**Crystals of two elements: Fermi velocity and density**

Here we collect 12 crystals of two elements. For each, the Fermi velocity and density were calculated with AM05, using VASP 6.6.1.

```
crystal    structure  mean Fermi velocity (×10⁵ m/s)  density (g/cm³)
CaSi2           R-3m                           4.080             2.43
LiCu       CsCl type                           9.138             4.73
MnN      zinc blende                           1.391             6.13
GePb     zinc blende                           8.029             7.21
CdTe       rock salt                           5.715             7.32
ZrNi       CsCl type                           4.418             7.85
GaFe3          Fm-3m                           2.598             8.69
PtSn2       fluorite                           8.894            10.73
TaC      zinc blende                           6.979            11.68
InIr       CsCl type                           3.158            15.46
ThAu2         P6/mmm                           5.008            15.87
CoIr            R-3m                           3.987            16.91
```

Among these crystals, LiCu has the highest Fermi velocity, at 9.138 ×10⁵ m/s, and MnN the lowest Fermi velocity, at 1.391 ×10⁵ m/s. In this table, the density and the Fermi velocity show no clear relation to each other.